## Table of band gaps for crystals that contain oxygen

I ran TPSS calculations in Quantum ESPRESSO for 12 crystals that contain oxygen, and the table gives the band gaps that came out of them. Before these calculations, I relaxed the crystal structures with r2SCAN. The mean atomic mass is given by the formula and does not depend on the calculations.

```
crystal,structure,mean atomic mass (u),band gap (eV)
HfO2,Pca2_1,70.16,4.6
WO3,ReO3 type,57.96,0.7
Ba2TaAlO6,P4/mmm,57.86,1.0
La3NbO7,Cmcm,56.51,3.1
WMoO6,P4mm,46.97,0.3
BaTiO3,R3m,46.64,2.5
LaHO2,P2_1/m,42.98,4.2
LaAlO3,cubic perovskite,42.78,3.5
Sr2TiRuO6,I4/m,42.02,0.0
BaCaTi2O6,Amm2,36.91,2.3
NaYCo4O8,F-43m,33.97,1.1
ZrSi2O6,C2,27.04,5.8
```

Of all the crystals here, ZrSi2O6 has the largest band gap (5.8 eV), while Sr2TiRuO6 has the smallest (0.0 eV). The mean atomic mass and the band gap do not appear to be related in any clear way here. Compare LaAlO3 with Sr2TiRuO6. With 42.78 u and 42.02 u, the two are almost alike in mean atomic mass, yet the band gap is 3.5 eV for LaAlO3 and 0.0 eV for Sr2TiRuO6.